# Outward shift of the neighbours, maximum shift of a host atom and defect formation energy of tellurium vacancies

Below are the outward shift of the neighbours, maximum shift of a host atom and defect formation energy of 12 tellurium vacancies. Each value was computed with PBEsol in the unnamed code.

```
crystal    crystal structure                                                               defect  mean outward shift of neighbours (Å)  max. shift of a host atom (Å)  defect formation energy (eV)
CoTe2                   Pnnm                                         Te vacancy, cell of 23 atoms                                  0.21                           0.29                           1.6
BaTe               CsCl type                                         Te vacancy, cell of 31 atoms                                  0.18                           0.22                          -0.2
Sn3Te2Se               P-3m1                                         Te vacancy, cell of 23 atoms                                 -0.14                           0.39                           2.0
MgZn2Te3                  Cm                           Te vacancy (site 1 of 6), cell of 35 atoms                                 -0.01                           1.24                           3.1
MgCdTe2                  R3m                 Te vacancy (next to 3 Cd and 1 Mg), cell of 27 atoms                                 -0.40                           0.76                           2.8
MnCdTe2                   Cm                 Te vacancy (next to 3 Cd and 1 Mn), cell of 31 atoms                                 -0.41                           0.96                           2.4
TaTeS                  F-43m                                         Te vacancy, cell of 23 atoms                                  0.13                           0.17                           1.4
ReMoTe2S2               Imm2                 Te vacancy (next to 1 Mo and 2 Re), cell of 23 atoms                                  0.04                           0.08                           2.4
Zn3Te2Se               I-4m2                                         Te vacancy, cell of 29 atoms                                 -0.19                           0.87                           2.9
ZnCoTe2                P-4m2  Te vacancy, +3% biaxial strain in the (001) plane, cell of 31 atoms                                  0.35                           0.57                           3.4
TiTeS                      –                                  Te vacancy, sheet, cell of 35 atoms                                  0.30                           0.32                           1.6
LaTe3                      –                    Te vacancy (4-fold site), sheet, cell of 31 atoms                                  0.26                           0.37                           0.8
```

As a rule, a larger maximum shift of a host atom goes with a higher defect formation energy, though not in every case. The tendency does not hold for the Te vacancy in LaTe3 and the Te vacancy in ReMoTe2S2. The maximum shift of a host atom of the Te vacancy in LaTe3, 0.37 Å, is larger than that of the Te vacancy in ReMoTe2S2, 0.08 Å, but its defect formation energy, 0.8 eV, is lower than the 2.4 eV of the Te vacancy in ReMoTe2S2. Among the 3 crystals that contain zinc, the maximum shift of a host atom averages 0.89 Å, and among the others it averages 0.40 Å.

Defect energies are for neutral defects, with atoms exchanged with the pure elements.